### The density of states near the Fermi level and lattice parameter a of crystals of space group P6_3mc that contain carbon

This table covers 6 crystals of space group P6_3mc that contain carbon. For each, the density of states near the Fermi level and lattice parameter a were computed with LDA. GPAW 26.7.0 was used.

```
crystal,DOS within 0.2 eV of the Fermi level (states/eV per atom),a (Å)
Ge3C,0.177,3.563
MoSiC2,0.355,3.070
NbSiC2,0.418,3.161
TiRuWC,0.624,2.916
TaPC2,0.701,3.021
TiVWC,1.064,2.900
```

When the crystals are compared, a larger lattice parameter a is usually matched by a lower density of states near the Fermi level. One exception is NbSiC2 compared with MoSiC2: NbSiC2 has the larger lattice parameter a of the two (3.161 Å against 3.070 Å), yet its density of states near the Fermi level is higher (0.418 states/eV per atom against 0.355 states/eV per atom). At the top of the range in lattice parameter a stands Ge3C, with 3.563 Å. At the bottom stands TiVWC, with 2.900 Å. Nearly equal lattice parameter a does not mean equal density of states near the Fermi level here. TiRuWC has 2.916 Å and 0.624 states/eV per atom. TiVWC has 2.900 Å and 1.064 states/eV per atom.